## Crystals that contain fluorine and their calculated density and volume per atom

Calculations with PBE in the unnamed code give the density and volume per atom for the 13 crystals that contain fluorine in the table below. The mean atomic mass is not a result of the calculations. It follows directly from the formula of each crystal.

```
crystal   structure  density (g/cm³)  volume per atom (Å³)  mean atomic mass (u)
LiF       rock salt             2.56                  8.42                    13
WF3      Cu3Au type             9.76                 10.24                    60
Cu3F2         P-3m1             6.79                 11.18                    46
Be2F        P-42_1m             1.75                 11.69                    12
Na2F3         P-3m1             2.53                 13.52                    21
Ir3F     Cu3Au type            17.42                 14.19                   149
LiSnF3          R3m             4.14                 14.65                    37
Ta2F         P2_1/c            12.96                 16.26                   127
Si4B5F         P4mm             1.89                 16.30                    19
YGeF5         F-43m             3.72                 16.36                    37
As3F         P4/mmm             6.10                 16.58                    61
CdF2      CdI2 type             4.60                 18.10                    50
NaCdF4       P4/mmm             3.03                 19.31                    35
```

The density ranges from 1.75 g/cm³ for Be2F up to 17.42 g/cm³ for Ir3F. There is a tendency for the mean atomic mass and the density to rise together: crystals with a higher mean atomic mass usually have a higher density. Na2F3 and LiF go against this. Although Na2F3 has the higher mean atomic mass of the two (21 u and 13 u), its density of 2.53 g/cm³ is lower than the 2.56 g/cm³ of LiF.